# Films that contain bismuth compared by electron affinity, ionisation energy and minimum direct gap

VASP calculations at the PBEsol level gave the electron affinity, ionisation energy and minimum direct gap of 12 films that contain bismuth shown in the table.

```
crystal               crystal structure                     film  electron affinity (eV)  ionisation energy (eV)  minimum direct gap (eV)
BaNaBi(10-10)                     P-62m                   14.8 Å                     2.4                   2.742                    0.340
Ga2InBiSb2(11-20)                  P3m1                    8.9 Å                     4.0                   4.411                    0.618
In5BiSb4(11-20)                     R3m                    9.3 Å                     3.8                   4.480                    0.643
In2BiP(11-20)                       R3m                    8.8 Å                     3.9                   4.528                    0.634
Sc2Tl5Bi3Te10(11-20)                  –  11 Å, Sc at the surface                     4.1                   4.605                    0.771
BiSb3Te6(010)                        Cm                    8.5 Å                     4.3                   4.810                    0.465
NaBiS2(11-20)                      R-3m                   16.1 Å                     3.3                   4.817                    1.492
BiSbSe3(010)                         Cc                   14.9 Å                     4.2                   4.838                    0.730
Bi3SbTe4Se2(010)                     Cm                    6.4 Å                     4.7                   5.046                    0.385
NaBiSe2(11-20)                      R3m                    4.9 Å                     4.0                   5.398                    1.457
SrBiSbO6(11-20)                    P312                   10.9 Å                     5.9                   7.061                    1.141
BiVO4(100)                     I4_1/amd                   11.0 Å                     5.0                   7.455                    2.503
```

The ionisation energy and the electron affinity tend to increase together: crystals with a higher ionisation energy mostly have a larger electron affinity. The trend is broken by NaBiS2(11-20) and Ga2InBiSb2(11-20). With 4.817 eV, NaBiS2(11-20) has a higher ionisation energy than Ga2InBiSb2(11-20) with 4.411 eV, but the electron affinity of NaBiS2(11-20) (3.3 eV) is smaller than that of Ga2InBiSb2(11-20) (4.0 eV). Of all crystals in the table, BiVO4(100) has the highest ionisation energy, at 7.455 eV. BaNaBi(10-10) has the lowest, at 2.742 eV.